**Calculated band gap, volume per atom and effective hole mass for crystals of space group P-1**

We calculated the band gap, volume per atom and effective hole mass of 7 crystals of space group P-1 with PBE+D3(BJ), using VASP 6.6.1. The results are summarized in the table. The column for mean atomic mass needs no calculation, since the formula determines it.

| crystal | mean atomic mass (u) | band gap (eV) | volume per atom (Å³) | hole mass (mₑ) |
|---|---|---|---|---|
| As2Se3S11 | 46.2 | 0.81 | 22.426 | 1.309 |
| HgSbS3 | 83.7 | 0.79 | 25.571 | 0.530 |
| In2SeS | 85.2 | 0.71 | 24.633 | 0.317 |
| Re3Te2Se2Br | 131.5 | 0.59 | 24.830 | 0.467 |
| Sn3Se4S2 | 81.8 | 0.57 | 24.602 | 0.591 |
| ReSeS | 99.1 | 1.08 | 19.007 | 0.994 |
| LiAgAu2Br8 | 95.7 | 0.32 | 26.691 | 1.729 |

Crystals with a larger band gap tend to have a smaller volume per atom. For HgSbS3 and Sn3Se4S2, the relation is reversed. The band gap of HgSbS3 is larger (0.79 eV against 0.57 eV), but its volume per atom is larger (25.571 Å³ against 24.602 Å³). At 1.08 eV, the band gap of ReSeS is the largest in the set. At the other end is LiAgAu2Br8, with 0.32 eV.